Computed minimum direct gap, minimum optical phonon frequency and maximum zone-centre phonon frequency without LO shift for crystals of three elements

These are calculated values, not measured ones: minimum direct gap, minimum optical phonon frequency and maximum zone-centre phonon frequency without LO shift for 9 crystals of three elements, computed with PBEsol using SIESTA 5.4.2. The mean atomic mass is not a calculated result. It follows directly from the chemical formula.

| crystal | structure | minimum direct gap (eV) | min. optical phonon at Γ (cm⁻¹) | max. phonon at Γ, no LO shift (cm⁻¹) | mean atomic mass (u) |
|---|---|---|---|---|---|
| BaTiO3 | R3m | 2.6 | 174.2 | 519.7 | 46.64 |
| ScGaO3 | R3c | 3.8 | 164.4 | 642.0 | 32.54 |
| GaBP2 | R3m | 1.2 | 121.1 | 730.5 | 35.62 |
| MgZnS2 | P-4m2 | 2.6 | 95.3 | 355.4 | 38.45 |
| NaGaS2 | I4/mcm | 2.5 | 75.6 | 386.5 | 39.21 |
| LiZnSb | P6_3mc | 0.5 | 62.0 | 275.8 | 64.69 |
| ScCuS2 | I-42d | 1.4 | 55.2 | 370.6 | 43.16 |
| K4CdP2 | R-3m | 1.0 | 52.0 | 349.2 | 47.25 |
| LiInF2 | P4/mmm | 0.5 | -241.4 | 180.6 | 39.94 |

The maximum zone-centre phonon frequency without LO shift ranges from 180.6 cm⁻¹ for LiInF2 up to 730.5 cm⁻¹ for GaBP2. There is a tendency for the maximum zone-centre phonon frequency without LO shift to be higher where the minimum optical phonon frequency is higher. The trend breaks for BaTiO3 and GaBP2. Although BaTiO3 has the higher minimum optical phonon frequency of the two (174.2 cm⁻¹ and 121.1 cm⁻¹), its maximum zone-centre phonon frequency without LO shift is lower, at 519.7 cm⁻¹ against 730.5 cm⁻¹. The mean maximum zone-centre phonon frequency without LO shift is 586.3 cm⁻¹ among the 3 crystals that contain gallium and 341.9 cm⁻¹ among the others.

The table lists imaginary phonon frequencies as negative numbers. If one appears, the structure in this form is not stable.